For 13 crystals of three elements we now have elastic constant C44 and shear modulus, calculated at the PET-OMat-S level in UPET. They are all in the table.

| crystal | structure | C44 (GPa) | shear modulus (GPa) |
|---|---|---|---|
| AlCuTe2 | I-42d | 29 | 21 |
| MgNi2Sb | Heusler | 65 | 36 |
| CdPb2Te3 | P-3m1 | 15 | 12 |
| CsNaAu2 | P4/mmm | 7 | 9 |
| ScZnSi | P-6m2 | 70 | 45 |
| ZnFe2Co | P4/mmm | 103 | 60 |
| Ta2W3N5 | P-6m2 | 105 | 150 |
| LaAl7N8 | P4/mmm | 29 | 57 |
| Al2Ni5Pd | I4/mmm | 112 | 74 |
| LuVHg | I4mm | 35 | 24 |
| CoNi6Pd | P4/mmm | 119 | 87 |
| FeCoB2 | I-4m2 | 167 | 147 |
| K4CuAs2 | R-3m | 5 | 8 |

On the whole, crystals with a higher elastic constant C44 also have a higher shear modulus, though not every pair follows this. MgNi2Sb and LaAl7N8 don't fit this. The elastic constant C44 of MgNi2Sb is higher (65 GPa vs. 29 GPa), but its shear modulus of 36 GPa is lower than the 57 GPa of LaAl7N8.